The table lists the outward shift of the neighbours and defect formation energy of 7 point defects in crystals that contain tungsten, calculated with SevenNet-l3i5 in SevenNet.

```
crystal   crystal structure                                                     defect  mean outward shift of neighbours (Å)  defect formation energy (eV)
Al5CuWMo             P4/mmm                        Mo-on-Cu antisite, cell of 32 atoms                                  0.01                           0.5
Re2W                  P-3m1  W-on-Re antisite (next to 9 Re and 3 W), cell of 24 atoms                                  0.01                           0.2
WMo4C5                 Amm2                  C vacancy (site 1 of 3), cell of 29 atoms                                  0.02                           1.6
WSiGe                  I4mm                        Si-on-Ge antisite, cell of 27 atoms                                 -0.01                          -0.6
NbWSi4                 C2/m                         Si-on-W antisite, cell of 36 atoms                                  0.07                           3.0
AlWMo2              Heusler                        Mo-on-Al antisite, cell of 32 atoms                                  0.00                           0.1
WMo3                 P4/mmm          W-on-Mo antisite (next to 8 Mo), cell of 32 atoms                                  0.01                           0.1
```

Crystals with a larger outward shift of the neighbours mostly also have a higher defect formation energy. The defect formation energy ranges from -0.6 eV for the Si-on-Ge antisite in WSiGe to 3.0 eV for the Si-on-W antisite in NbWSi4.

The defects are neutral, and their energies are for atoms exchanged with the pure elements.